A table of degree of spin polarisation near the Fermi level, maximum zone-centre phonon frequency without LO shift and minimum optical phonon frequency for crystals of space group I4/mmm

Listed in the table are the degree of spin polarisation near the Fermi level, maximum zone-centre phonon frequency without LO shift and minimum optical phonon frequency of 7 crystals of space group I4/mmm, computed with r2SCAN using the unnamed code.

```
crystal   degree of spin polarisation (%)  max. phonon at Γ, no LO shift (cm⁻¹)  min. optical phonon at Γ (cm⁻¹)
Ca2VO4                                 93                                661.59                            136.9
Sr2VO4                                 97                                567.53                            126.4
VPb2O4                                100                                525.94                            −70.9
FeCo2                                  63                                268.24                            162.1
FePt2                                  42                                263.10                             82.4
Ni2Pt                                  69                                252.09                            133.7
Fe2CoPt5                               20                                236.20                             58.1
```

Crystals with a higher maximum zone-centre phonon frequency without LO shift tend to have a higher degree of spin polarisation near the Fermi level as well, although the trend is not strict. Ca2VO4 and VPb2O4 are an example that does not fit. Although the maximum zone-centre phonon frequency without LO shift of Ca2VO4 is higher (661.59 cm⁻¹, versus 525.94 cm⁻¹ for VPb2O4), its degree of spin polarisation near the Fermi level is lower (93 %, versus 100 %). Averaged over the 3 crystals that contain vanadium, the degree of spin polarisation near the Fermi level is 97 %. For the remaining crystals the average is 48 %. The degree of spin polarisation near the Fermi level is highest for VPb2O4 (100 %) and lowest for Fe2CoPt5 (20 %).

A negative value in the phonon table should not be read as a real frequency below zero. It stands for an imaginary frequency, and that is a sign that the structure is unstable in this form.